### Minimum direct gaps: crystals that contain silicon

We calculated the minimum direct gaps of 8 crystals that contain silicon with PBEsol, using SIESTA 5.4.2. The table collects the results. The geometries come from an earlier relaxation with PBE, not from the method used for the values. The mean atomic mass is read off the formula. It is not an output of the calculations.

| crystal | structure | minimum direct gap (eV) | mean atomic mass (u) |
|---|---|---|---|
| SiO2 | C222_1 | 5.595 | 20 |
| ZrSi5N8 | Pm | 2.550 | 25 |
| Sc2SiGeO7 | Cm | 4.418 | 28 |
| Si3Ge3N8 | R3 | 2.788 | 30 |
| Si7Ge | P-43m | 0.305 | 34 |
| LaNbSi2O8 | I-4m2 | 2.263 | 35 |
| CrSi2 | P6_222 | 0.493 | 36 |
| K2BaSi4 | Ima2 | 1.281 | 47 |

The minimum direct gap ranges from 0.305 eV for Si7Ge up to 5.595 eV for SiO2. Crystals with a larger minimum direct gap mostly have a lower mean atomic mass.

Si7Ge and K2BaSi4 are one counterexample. The minimum direct gap of K2BaSi4 (1.281 eV) is larger than that of Si7Ge (0.305 eV), but the mean atomic mass of K2BaSi4 (47 u) is higher than that of Si7Ge (34 u). Mean minimum direct gap: 4.092 eV for the 3 crystals that contain oxygen, 1.483 eV for all others.